### Table of formation energy and mean nearest-neighbour distance for crystals that contain scandium

Calculated formation energy and mean nearest-neighbour distance for 11 crystals that contain scandium. Method: LDA. Code: VASP. Not computed: mean atomic mass. It is fixed by the formula.

| crystal | structure | formation energy (eV/atom) | mean nearest-neighbour distance (Å) | mean atomic mass (u) |
|---|---|---|---|---|
| Sc3Ga3In2 | P-6m2 | −0.36 | 2.86 | 72 |
| ScNi2Sb | Heusler | −0.62 | 2.65 | 71 |
| ScCu4Pt | F-43m | −0.42 | 2.51 | 82 |
| ScCd3C | Pm-3m | 0.78 | 2.45 | 79 |
| Sc3ZnO | Pm-3m | −1.63 | 2.31 | 43 |
| ScN | rock salt | −2.32 | 2.22 | 29 |
| YSc3InN5 | Cm | −1.77 | 2.21 | 41 |
| Sc3AlN4 | Pm-3m | −2.03 | 2.18 | 27 |
| La2ScAlO6 | P4/mmm | −3.75 | 2.05 | 45 |
| Sc2ZnO4 | spinel | −3.29 | 2.02 | 31 |
| Sc4ZrHfSi2O14 | Cm | −3.65 | 1.81 | 33 |

Mean nearest-neighbour distance and formation energy tend to rise together here. There are exceptions. ScNi2Sb is an exception with respect to ScCd3C. Its mean nearest-neighbour distance is larger (2.65 Å against 2.45 Å), but its formation energy is lower (−0.62 eV/atom against 0.78 eV/atom). Split the table. The 4 crystals that contain oxygen have a mean formation energy of −3.08 eV/atom. The remaining ones have −0.96 eV/atom.